## Distance to the site's neighbours and change in volume per atom of point defects in crystals that contain titanium

This table contains 10 point defects in crystals that contain titanium. Their distance to the site's neighbours and change in volume per atom were computed with r2SCAN+D3(BJ) in the unnamed code.

```
crystal    crystal structure                                                               defect  mean distance to neighbours (Å)  change in volume (%)
BaTiO3                  Amm2                                           Mo-doped, cell of 40 atoms                           2.0182                 −0.26
HfTi4N5                 R-3m                                            C-doped, cell of 40 atoms                           2.1581                  0.36
Sr2HfTiO6               I4/m                                           Bi-doped, cell of 40 atoms                           2.1644                  1.65
TiSe2                   R-3m                                           Nb-doped, cell of 36 atoms                           2.5808                 −0.12
TiRu               CsCl type                                           Mo-doped, cell of 32 atoms                           2.6463                  0.05
TiSnSeS3                P3m1                                           In-doped, cell of 36 atoms                           2.6933                  1.52
TiSn2Se6               P-3m1                                                               25% In                           2.7209                 −0.97
Ti2SiGe                 Pmmm  Ga-doped, −1.2% biaxial strain in the (100) plane, cell of 32 atoms                           2.7576                  0.22
Ti3In               P6_3/mmc                                           Ga-doped, cell of 24 atoms                           2.8541                 −1.61
TiSe5                   Cmcm                                                               10% Bi                           2.9085                  2.39
```

No consistent connection is found here between distance to the site's neighbours and change in volume per atom. The largest distance to the site's neighbours in the table is found for TiSe5 with 10% Bi (2.9085 Å), the smallest for Mo-doped BaTiO3 (2.0182 Å).